In this example, GPAW and PBEsol+D3(BJ) were used to calculate the effective hole mass and minimum direct gap for 17 crystals that contain indium, and the results are collected in the table below. As a preparation step, all crystal structures were relaxed with PBEsol. Only the mean atomic mass is not calculated here. It is simply derived from the formula of each crystal.

| crystal | structure | hole mass (mₑ) | minimum direct gap (eV) | mean atomic mass (u) |
|---|---|---|---|---|
| Al2InSb3 | P3m1 | 0.11 | 0.66 | 89.01 |
| KInSe2 | R-3m | 0.53 | 1.33 | 77.97 |
| Al3InSbAs3 | Cm | 0.16 | 0.85 | 67.79 |
| Al2In2BAs5 | Cm | 0.10 | 0.35 | 66.90 |
| Al2InAs3 | P3m1 | 0.16 | 0.80 | 65.59 |
| Ga2InAsP2 | Imm2 | 0.14 | 0.72 | 65.19 |
| Ga5InAs3P3 | Cm | 0.15 | 0.69 | 65.09 |
| AlInAsP | Pmm2 | 0.18 | 1.05 | 61.92 |
| Al2InAs2P | P3m1 | 0.19 | 0.91 | 58.27 |
| AlGaIn2S6 | P-6m2 | 0.79 | 0.38 | 51.87 |
| AlGaIn2S6 | R3 | 0.63 | 1.05 | 51.87 |
| AlGaInP3 | Imm2 | 0.23 | 1.45 | 50.74 |
| AlGa2InS6 | R3 | 0.60 | 1.22 | 47.36 |
| InAlN2 | P3m1 | 0.40 | 0.93 | 42.45 |
| AlGaInN3 | Imm2 | 0.38 | 1.19 | 42.26 |
| AlGaIn2O6 | P-6m2 | 1.77 | 2.14 | 42.23 |
| Al2GaInO6 | Cm | 3.20 | 2.80 | 33.45 |

Next, compare effective hole mass and mean atomic mass. In this table, a larger effective hole mass usually goes along with a lower mean atomic mass. Exceptions do occur, such as KInSe2 compared with Ga5InAs3P3. With 0.53 mₑ against 0.15 mₑ, KInSe2 has the larger effective hole mass, but its mean atomic mass (77.97 u) is higher than that of Ga5InAs3P3 (65.09 u).